### Films that contain selenium and their electron affinity, ionisation energy, surface energy and band gap

So what we're looking at is electron affinity, ionisation energy, surface energy and band gap for 18 films that contain selenium, all calculated with PBEsol in Quantum ESPRESSO.

| crystal | crystal structure | film | electron affinity (eV) | ionisation energy (eV) | surface energy (J/m²) | band gap (eV) |
|---|---|---|---|---|---|---|
| Cs2Se(001) | Pnma | 21.4 Å | 1.190 | 2.91 | 0.18 | 1.724 |
| Zn5Te4Se(100) | Imm2 | 4.2 Å | 3.014 | 5.44 | 0.29 | 2.423 |
| Bi3SbTe5Se(010) | Cm | 8.6 Å | 4.184 | 4.82 | 0.42 | 0.640 |
| GaCu2BSe4(100) | I-4 | 10.8 Å | 5.023 | 5.31 | 0.89 | 0.289 |
| Cd5Se2S3(11-20) | R3m | 4.2 Å | 3.864 | 5.85 | 0.32 | 1.987 |
| OsSe2(001) | Pa-3 | 8.9 Å | 4.555 | 4.80 | 1.39 | 0.249 |
| In2Se3(110) | Imm2 | 11.6 Å | 4.724 | 5.89 | 0.37 | 1.165 |
| InAuSe2(11-20) | R3m | 6.5 Å | 4.582 | 4.96 | 0.26 | 0.377 |
| Mg2Zn3Se2S3(11-20) | R3m | 3.9 Å | 3.374 | 6.29 | 0.39 | 2.913 |
| HgSe(110) | zinc blende | 8.8 Å | 4.749 | 5.26 | 0.18 | 0.515 |
| BiSbSe3(100) | Pnma | 11.6 Å | 4.351 | 5.25 | 0.13 | 0.896 |
| CdHg4Te4Se(11-20) | R3m | 6.8 Å | 4.213 | 5.01 | 0.20 | 0.798 |
| SnPb4Se5(100) | I4/mmm | 4.3 Å | 3.365 | 4.67 | 0.27 | 1.309 |
| MgCd4Te2Se3(11-20) | R3m | 4.4 Å | 3.591 | 5.68 | 0.27 | 2.084 |
| Sn5Te4Se(11-20) | R-3m | 4.4 Å | 3.773 | 4.62 | 0.27 | 0.843 |
| CdSnTeSe(11-20) | R3m | 8.5 Å | 3.922 | 4.52 | 0.30 | 0.599 |
| Hg5SeS4(100) | I-4m2 | 4.2 Å | 4.323 | 5.42 | 0.18 | 1.100 |
| MgZnSe2(11-20) | R3m | 6.1 Å | 3.554 | 5.82 | 0.47 | 2.268 |

A crystal with a larger electron affinity here usually has a smaller band gap, though it isn't a strict rule. Against the trend, In2Se3(110) has a larger electron affinity than CdSnTeSe(11-20), 4.724 eV against 3.922 eV, and a band gap that is larger, 1.165 eV against 0.599 eV. For band gap, the two ends are Mg2Zn3Se2S3(11-20) at 2.913 eV and OsSe2(001) at 0.249 eV.